### On the maximum gap near the Fermi level and defect formation energy of point defects in crystals that contain tellurium

What follows is a table of 10 point defects in crystals that contain tellurium together with their maximum gap near the Fermi level and defect formation energy. The values are not measured but calculated, using PBEsol as implemented in GPAW.

| crystal | crystal structure | defect | max. gap near the Fermi level (eV) | defect formation energy (eV) |
|---|---|---|---|---|
| Zn2TeSe | P3m1 | Zn-on-Te antisite, cell of 36 atoms | 0.299 | 3.16 |
| Sr2Li2TeC | Pmn2_1 | Te interstitial, cell of 25 atoms | 0.378 | −0.77 |
| CdPb4Te4S | R3m | Cd-on-Pb antisite (site 1 of 4), cell of 30 atoms | 0.458 | 0.32 |
| BiSb3Te3Se3 | – | Se-on-Te antisite (site 3 of 3), sheet, cell of 20 atoms | 0.454 | −0.18 |
| GeBiSbTe4 | – | Te vacancy (next to 3 Ge), sheet, cell of 27 atoms | 0.582 | 1.81 |
| CsGaTe2 | C2/c | Li interstitial, cell of 33 atoms | 1.260 | 0.06 |
| MgCd3Te2Se2 | Pm | Mg vacancy, cell of 31 atoms | 0.466 | 3.52 |
| Sb2TeSe2 | – | Se vacancy, sheet, cell of 34 atoms | 0.411 | 1.36 |
| Sb4Te5Se | – | Sb-on-Te antisite (site 1 of 3), sheet, cell of 20 atoms | 0.532 | 0.90 |
| TeO2 | P4_32_12 | Cu interstitial, cell of 25 atoms | 1.502 | 2.89 |

No clear connection between the defect formation energy and the maximum gap near the Fermi level can be made out in this table. All defects are taken to be neutral, with energies given for the exchange of atoms with the pure elements.